What follows is a table of band gap and maximum atomic spin moment for 10 crystals of three elements, computed with GPAW at the PBE+U level. The crystal structures used here had already been relaxed with PBEsol before these calculations were run. The column with the mean atomic mass is taken from the formula of each crystal rather than from the calculations.

```
crystal,structure,mean atomic mass (u),band gap (eV),max. spin moment of an atom (μB)
VBO3,R-3c,21.95,2.518,1.88
FeBO3,R-3c,22.93,1.602,4.28
Na3CoF6,Fm-3m,24.19,0.000,3.23
FePO3,R3m,26.96,1.494,4.08
TiVO4,I4_1md,27.13,1.345,1.01
MnCoO3,R-3,32.37,1.060,2.96
BeCu3O4,P3m1,32.96,0.000,0.00
GeFe2O4,spinel,35.47,0.876,3.58
MnZn5O6,P3m1,39.82,0.000,4.45
BiFeO3,R3m,62.56,0.777,4.25
```

- The maximum atomic spin moment ranges from 0.00 μB for BeCu3O4 up to 4.45 μB for MnZn5O6.
- There is no evident connection between the mean atomic mass and the maximum atomic spin moment of the crystals listed here.
- The 4 crystals that contain iron have a mean maximum atomic spin moment of 4.05 μB, compared with 2.25 μB for the rest.